**Crystals that contain phosphorus: computed minimum direct gaps**

We calculated minimum direct gaps for 11 crystals that contain phosphorus with LDA in PySCF 2.15.1, and the results are collected in the table below. The geometries were taken as relaxed with rev-vdW-DF2, a different method from the one used for these results. The mean atomic mass column is worked out from the formula and is not an output of the calculations.

```
crystal           mean atomic mass (u)  minimum direct gap (eV)
GaB3PN3 (Pmm2)                      22                      1.6
LiPO2 (P4mm)                        17                      1.5
Al2PN (P-6m2)                       25                      0.9
Al2PCl (P3m1)                       30                      0.8
Ga2PCl (P-6m2)                      51                      0.8
Al2PCl (P-6m2)                      30                      0.8
BP (P-6m2)                          21                      0.7
In2PCl (P-6m2)                      74                      0.7
GaB5P3N3 (P-6m2)                    22                      0.6
B2PN (P-6m2)                        17                      0.5
Al3B3PN5 (P3m1)                     18                      0.3
```

The largest minimum direct gap in the table belongs to GaB3PN3, at 1.6 eV, and the smallest to Al3B3PN5, at 0.3 eV. There is no obvious pattern connecting minimum direct gap with mean atomic mass in the table.